The following values of the mean nearest-neighbour distance, surface energy and work function refer to 15 films with (111) faces that contain platinum and were obtained from PBEsol calculations performed with VASP.

```
crystal,crystal structure,film,mean nearest-neighbour distance (Å),surface energy (J/m²),work function (eV)
ZnPt3(111),Cu3Au type,6.7 Å,2.704,1.74,5.3
PtSn2(111),fluorite,14.9 Å,2.764,0.66,4.1
Al2Pt(111),antifluorite,10.2 Å,2.516,1.30,4.3
Ag3Pt(111),Cu3Au type,9.3 Å,2.796,1.19,4.9
AgPt3(111),Cu3Au type,6.8 Å,2.750,1.61,5.5
InPt3(111),Cu3Au type,4.6 Å,2.739,1.59,5.0
Au3Pt(111),Cu3Au type,4.7 Å,2.801,1.25,5.6
CdPt3(111),Cu3Au type,11.5 Å,2.780,1.46,5.1
In2Pt(111),antifluorite,14.7 Å,2.751,0.87,4.2
PrPt3(111),Cu3Au type,4.7 Å,2.785,1.48,3.8
MnPt3(111),Cu3Au type,4.5 Å,2.693,1.99,5.3
Ni3Pt(111),Cu3Au type,4.2 Å,2.476,2.10,5.3
TiPt3(111),Cu3Au type,4.5 Å,2.572,2.01,5.4
Fe3Pt(111),Cu3Au type,4.2 Å,2.557,2.25,4.9
PtRu3(111),Cu3Au type,4.4 Å,2.557,2.46,5.3
```

The mean nearest-neighbour distance ranges from 2.476 Å for Ni3Pt(111) to 2.801 Å for Au3Pt(111). Crystals with a larger mean nearest-neighbour distance tend, on the whole, to have a lower surface energy. ZnPt3(111) and Al2Pt(111) illustrate that the relation is not strict: ZnPt3(111) has the larger mean nearest-neighbour distance of the two (2.704 Å against 2.516 Å), yet the higher surface energy (1.74 J/m² against 1.30 J/m²). Au3Pt(111) and PtSn2(111) likewise depart from the tendency: Au3Pt(111) has the larger mean nearest-neighbour distance (2.801 Å against 2.764 Å), but its surface energy of 1.25 J/m² is higher than that of PtSn2(111), which is 0.66 J/m².